The table lists the minimum direct gaps of 7 crystals of space group Imm2 that contain oxygen. The values were calculated with PBE+U in Quantum ESPRESSO. Structure relaxation was done earlier, with PBEsol. The mean atomic mass comes from the formula alone, not from the calculations.

```json
[
  {"crystal": "CaSc2TiO6", "mean atomic mass (u)": 27.4, "minimum direct gap (eV)": 3.18},
  {"crystal": "BaCaHf2O6", "mean atomic mass (u)": 63.0, "minimum direct gap (eV)": 4.28},
  {"crystal": "Zn2GeO3", "mean atomic mass (u)": 41.9, "minimum direct gap (eV)": 0.96},
  {"crystal": "SrSc2TiO6", "mean atomic mass (u)": 32.1, "minimum direct gap (eV)": 3.22},
  {"crystal": "BaCaTi2O6", "mean atomic mass (u)": 36.9, "minimum direct gap (eV)": 2.53},
  {"crystal": "TaNbAl2O8", "mean atomic mass (u)": 38.0, "minimum direct gap (eV)": 2.36},
  {"crystal": "BaSc2TiO6", "mean atomic mass (u)": 37.1, "minimum direct gap (eV)": 3.21}
]
```

No clear link between the minimum direct gap and the mean atomic mass appears in these data. Among these crystals, the minimum direct gap is largest for BaCaHf2O6 and smallest for Zn2GeO3. The values are 4.28 eV and 0.96 eV. The mean minimum direct gap is 3.34 eV for the 3 crystals that contain barium. It is 2.43 eV for the rest.